**Crystals that contain oxygen: minimum direct gaps**

The minimum direct gaps of 16 crystals that contain oxygen were obtained from HSE06 calculations run in Quantum ESPRESSO, and the results are tabulated here. Structural relaxation had been done beforehand with r2SCAN. The column of mean atomic mass was derived from the formulas alone.

| crystal | structure | minimum direct gap (eV) | mean atomic mass (u) |
|---|---|---|---|
| NaLiLa2Hf4O12 | P1 | 5.50 | 60.7 |
| BeO | zinc blende | 9.48 | 12.5 |
| BaO | rock salt | 3.25 | 76.7 |
| ScTaO4 | Cmmm | 3.77 | 48.3 |
| AlPO4 | I-4 | 7.59 | 20.3 |
| PtO2 | Pnnm | 2.32 | 75.7 |
| LaTiNO2 | Pmma | 1.81 | 46.6 |
| BaO | P4_2/mnm | 3.07 | 76.7 |
| MgZn3O4 | P-4m2 | 2.79 | 35.6 |
| CrMoO6 | Amm2 | 3.38 | 30.5 |
| SiO2 | P3_221 | 8.03 | 20.0 |
| YScO3 | P2_1/m | 5.78 | 36.4 |
| Al2SiO5 | P-1 | 7.87 | 20.3 |
| BPO4 | I-4 | 9.69 | 17.6 |
| LaVO4 | I4_1/amd | 4.53 | 42.3 |
| BaO2 | I4/mmm | 3.75 | 56.4 |

Where the minimum direct gap was larger, the mean atomic mass was usually lower. One counterexample was NaLiLa2Hf4O12, whose minimum direct gap of 5.50 eV was larger than that of MgZn3O4, at 2.79 eV. Its mean atomic mass, 60.7 u, was nevertheless higher than the 35.6 u found for MgZn3O4. The largest minimum direct gap in the table, 9.69 eV, was found for BPO4. The smallest, 1.81 eV, was found for LaTiNO2.